Each row is one of 12 films that contain tantalum, and the columns give the density of states near the Fermi level, mean nearest-neighbour distance and work function. The numbers are calculated, using r2SCAN as implemented in the unnamed plane-wave code.

\begin{tabular}{lrrrrr}
\hline
crystal & crystal structure & film & DOS within 0.2 eV of the Fermi level (states/eV per atom) & mean nearest-neighbour distance (Å) & work function (eV) \\
\hline
Ti2Ta3C5(110) & – & 8 Å, Ti at the surface & 0.3 & 2.012 & 3.669 \\
Zr2Ta3C5(110) & – & 8 Å, Zr at the surface & 0.2 & 2.060 & 3.082 \\
Ta2VC3(010) & Immm & 4.4 Å & 0.4 & 2.093 & 3.432 \\
TaVC2(110) & P4/mmm & 10.9 Å & 0.5 & 2.094 & 3.833 \\
TaNb2N3(010) & Amm2 & 5.9 Å & 0.6 & 2.113 & 4.249 \\
TiTaC2(110) & P4/mmm & 6.6 Å & 0.3 & 2.142 & 3.614 \\
Ta4Nb2SiC5(100) & – & 10 Å, Nb at the surface & 0.4 & 2.160 & 3.618 \\
Ta2Ni3(110) & P4/nmm & 4.4 Å & 0.7 & 2.410 & 4.605 \\
Ti3Ta2Mo5(010) & – & 12 Å, Ta at the surface & 1.1 & 2.680 & 4.837 \\
Ti2Ta9(111) & – & 10 Å, Ti at the surface & 1.3 & 2.703 & 3.365 \\
Ta5RuW4(110) & – & 9 Å, Ru at the surface & 0.8 & 2.708 & 4.796 \\
Ta8Pd(100) & I4/mmm & 9.6 Å & 1.0 & 2.766 & 3.841 \\
\hline
\end{tabular}

The mean nearest-neighbour distance spans from 2.012 Å for Ti2Ta3C5(110) up to 2.766 Å for Ta8Pd(100). In general, a higher density of states near the Fermi level comes with a larger mean nearest-neighbour distance in this table, with some exceptions. One pair that breaks the pattern is Ta2VC3(010) and TiTaC2(110). The density of states near the Fermi level of Ta2VC3(010) is 0.4 states/eV per atom and that of TiTaC2(110) is 0.3 states/eV per atom, yet the mean nearest-neighbour distance of Ta2VC3(010), 2.093 Å, is smaller than the 2.142 Å of TiTaC2(110). The same thing happens with TaNb2N3(010) and Ta4Nb2SiC5(100). TaNb2N3(010) has a higher density of states near the Fermi level than Ta4Nb2SiC5(100) (0.6 states/eV per atom versus 0.4 states/eV per atom), and still its mean nearest-neighbour distance is smaller, 2.113 Å compared with 2.160 Å.